Fermi velocities for a set of crystals that contain selenium

For 6 crystals that contain selenium, we calculated the Fermi velocities with PBEsol, using CP2K. The results are collected in the table. Before these calculations, the structures had been relaxed with another method, PBE+D3(BJ). The mean atomic mass follows from the formula of each crystal, so it is not a calculated result.

| crystal | mean Fermi velocity (×10⁵ m/s) | mean atomic mass (u) |
|---|---|---|
| TiTeSe (R3m) | 2.1 | 85 |
| ZrTeSe (R3m) | 2.4 | 99 |
| ReTeSe (R3m) | 3.3 | 131 |
| TiSeS (P3m1) | 3.8 | 53 |
| TiSe2 (CdI2 type) | 4.4 | 69 |
| PtSe2 (CdI2 type) | 4.7 | 118 |

No clear connection between the mean atomic mass and the Fermi velocity can be seen in this table. Averaged over the 3 crystals that contain tellurium, the Fermi velocity comes to 2.6 ×10⁵ m/s. The other crystals average 4.3 ×10⁵ m/s. Of all crystals in the table, PtSe2 has the highest Fermi velocity (4.7 ×10⁵ m/s), and TiTeSe has the lowest Fermi velocity (2.1 ×10⁵ m/s).